Calculations with PET-OMAD-S, run in UPET, supply the linear thermal expansion coefficient at 300 K, bulk modulus and Poisson's ratio of the 8 crystals of space group Pm-3m that contain sulfur in the table.

```
crystal,linear thermal expansion at 300 K (×10⁻⁶/K),bulk modulus (GPa),Poisson's ratio
Sc4Se3S,9.54,92.62,0.2924
CaPb3S4,18.90,54.27,0.2796
K8SeS3,26.95,19.08,0.2760
Na8SeS3,29.20,28.63,0.2677
Na8Se3S,30.14,26.30,0.2636
BaCa3S4,15.16,54.98,0.2435
Ca4SeS3,15.16,57.52,0.2262
Li8SeS3,26.40,38.56,0.1938
```

Of all entries, Na8Se3S shows the largest linear thermal expansion coefficient at 300 K (30.14 ×10⁻⁶/K), while Sc4Se3S shows the smallest (9.54 ×10⁻⁶/K). The table shows a tendency for the linear thermal expansion coefficient at 300 K to decrease as the bulk modulus increases. Na8SeS3 and K8SeS3 run against this trend: Na8SeS3 has the higher bulk modulus (28.63 GPa against 19.08 GPa), yet its linear thermal expansion coefficient at 300 K is larger, 29.20 ×10⁻⁶/K against 26.95 ×10⁻⁶/K.